Computed density and volume per atom of crystals of two elements

Calculated here with PBEsol in VASP: density and volume per atom of 10 crystals of two elements, one row per crystal. The mean atomic mass follows from the formula alone and is not an output of the runs.

\begin{tabular}{lrrrr}
\hline
crystal & structure & mean atomic mass (u) & density (g/cm³) & volume per atom (Å³) \\
\hline
AlAg & WC type & 67.4 & 6.92 & 16.2 \\
Al2O3 & Cmc2\_1 & 20.4 & 2.55 & 13.3 \\
Sb2O3 & Fd-3m & 58.3 & 5.86 & 16.5 \\
CsBr & CsCl type & 106.4 & 4.61 & 38.3 \\
TiBr3 & P-1 & 71.9 & 4.28 & 27.9 \\
MoS & rock salt & 64.0 & 7.24 & 14.7 \\
Ta3Si & Fm-3m & 142.7 & 14.48 & 16.4 \\
SnO2 & P4\_2/nmc & 50.2 & 7.32 & 11.4 \\
KI & CsCl type & 83.0 & 3.64 & 37.9 \\
LaI & NiAs type & 132.9 & 7.05 & 31.3 \\
\hline
\end{tabular}

As a rule, though with exceptions, the volume per atom is larger in crystals whose mean atomic mass is higher. An exception is Ta3Si against KI. Its mean atomic mass is higher (142.7 u against 83.0 u), yet its volume per atom is smaller (16.4 Å³ against 37.9 Å³). Looking down the volume per atom column, the values run from 11.4 Å³ for SnO2 to 38.3 Å³ for CsBr.